## Films that contain oxygen: band gap, electron affinity and ionisation energy

Here are 15 films that contain oxygen. Their band gap, electron affinity and ionisation energy were calculated with HSEsol in VASP. The structures were relaxed with r2SCAN beforehand.

```
crystal           crystal structure    film  band gap (eV)  electron affinity (eV)  ionisation energy (eV)
ZrTiO4(010)                  P2_1/m   3.8 Å          5.675                    3.03                     8.7
Sc2HfGeO7(010)                   Cm  13.2 Å          5.546                    2.26                     7.8
GeO2(0001)                   P3_221  11.4 Å          5.500                    4.22                     9.7
Y2ScAlO6(11-20)               P-6m2   3.5 Å          4.994                    1.93                     6.9
Ta2O5(110)                     C2/c   9.1 Å          4.412                    3.23                     7.6
CaTiO3(001)                    Pnma  10.7 Å          4.182                    3.04                     7.2
MgV2O6(010)                    C2/m   5.2 Å          4.118                    4.73                     8.8
TiO2(001)                      Pnma   9.0 Å          4.051                    3.63                     7.7
HfSnO4(010)                    Pnc2   9.8 Å          3.948                    4.86                     8.8
Li2TiO3(010)                   C2/c  12.8 Å          3.373                    4.03                     7.4
SrBiIO2(100)                   Cmcm  11.7 Å          2.555                    4.25                     6.8
CdO(11-20)                 wurtzite   3.6 Å          2.376                    4.25                     6.6
Cu2O(111)                     Pn-3m  12.1 Å          1.822                    3.87                     5.7
LiGaPb2O6(10-10)              P-31m   4.7 Å          1.383                    5.63                     7.0
MgZn2CdO4(010)                 Amm2   8.0 Å          0.646                    4.98                     5.6
```

Where the electron affinity is larger, the band gap is mostly smaller. MgV2O6(010) and Cu2O(111) go against this: MgV2O6(010) has the larger electron affinity (4.73 eV vs 3.87 eV), yet its band gap is larger (4.118 eV vs 1.822 eV). The band gap ranges from 0.646 eV for MgZn2CdO4(010) to 5.675 eV for ZrTiO4(010). GeO2(0001) and CdO(11-20) have nearly the same electron affinity (4.22 eV, 4.25 eV) but clearly different band gap: 5.500 eV vs 2.376 eV.